Crystals that contain cobalt: net spin moment per atom and volume per atom

Calculated data: net spin moment per atom and volume per atom of 13 crystals that contain cobalt. Method: PBE. Program: Quantum ESPRESSO.

| crystal | structure | net moment per atom (μB) | volume per atom (Å³) |
|---|---|---|---|
| Li2Co3NiO8 | R3m | 0.07 | 9.331 |
| CoCO3 | R-3c | 0.00 | 9.519 |
| MgCoO3 | R-3 | 0.20 | 9.641 |
| Co7Cu | Cmm2 | 1.47 | 10.979 |
| FeCo | Cmmm | 2.23 | 11.450 |
| NbCo6Mo | P-6m2 | 0.23 | 11.719 |
| HfCo3P2 | P6/mmm | 0.16 | 12.334 |
| CoRu | R-3m | 0.00 | 12.505 |
| CoCu6Ag | P4/mmm | 0.14 | 12.534 |
| CoRu5 | P-3m1 | 0.21 | 13.361 |
| Cr2CoPb | Heusler | 2.00 | 16.156 |
| CoSe2 | Pa-3 | 0.26 | 16.457 |
| ScCoSn | Fmmm | 0.00 | 18.006 |

Similar volume per atom does not mean similar net spin moment per atom here. Cr2CoPb and CoSe2 have 16.156 Å³ and 16.457 Å³, but 2.00 μB and 0.26 μB. No clear trend connects volume per atom with net spin moment per atom for these crystals.